Films with (110) faces compared by mean nearest-neighbour distance, band gap and surface energy

This table gives mean nearest-neighbour distance, band gap and surface energy for 16 films with (110) faces. None of these values are measured. They come from r2SCAN+rVV10 calculations carried out in the unnamed code.

| crystal | crystal structure | film | mean nearest-neighbour distance (Å) | band gap (eV) | surface energy (J/m²) |
|---|---|---|---|---|---|
| Y2Si2O7(110) | C2/m | 10.7 Å | 1.731 | 4.81 | 1.3 |
| TiO2(110) | rutile | 6.4 Å | 1.846 | 2.82 | 0.7 |
| AlN(110) | zinc blende | 18.6 Å | 1.865 | 3.27 | 2.7 |
| NaGe2N3(110) | Cmc2_1 | 15.1 Å | 1.896 | 2.61 | 1.4 |
| Cu4SeO(110) | P-43m | 13.2 Å | 1.964 | 0.53 | 0.4 |
| MgO(110) | rock salt | 11.9 Å | 2.044 | 2.66 | 2.7 |
| Cs3AlF6(110) | Fm-3m | 13.0 Å | 2.145 | 5.86 | 0.4 |
| Hf2TiC3(110) | I4/mmm | 9.1 Å | 2.197 | 0.00 | 2.1 |
| NiSi(110) | Pnma | 8.4 Å | 2.207 | 0.00 | 2.4 |
| YScInN3(110) | I4mm | 4.7 Å | 2.218 | 0.93 | 1.2 |
| NiCu2(110) | fluorite | 7.5 Å | 2.328 | 0.00 | 1.7 |
| InAgS2(110) | Pna2_1 | 10.6 Å | 2.419 | 1.13 | 0.7 |
| HfNiGe(110) | half-Heusler | 10.2 Å | 2.451 | 0.00 | 2.6 |
| HgZnTe2(110) | I-42d | 6.7 Å | 2.635 | 1.54 | 0.4 |
| YPtSb(110) | half-Heusler | 6.9 Å | 2.756 | 0.00 | 1.4 |
| PbS(110) | rock salt | 18.8 Å | 2.852 | 0.33 | 0.6 |

The mean nearest-neighbour distance is largest for PbS(110) (2.852 Å) and smallest for Y2Si2O7(110) (1.731 Å). The band gap and the mean nearest-neighbour distance tend to move in opposite directions here: a larger band gap usually comes with a smaller mean nearest-neighbour distance. Compare HgZnTe2(110) with Hf2TiC3(110). Although HgZnTe2(110) has the larger band gap (1.54 eV versus 0.00 eV), its mean nearest-neighbour distance of 2.635 Å is larger than the 2.197 Å of Hf2TiC3(110).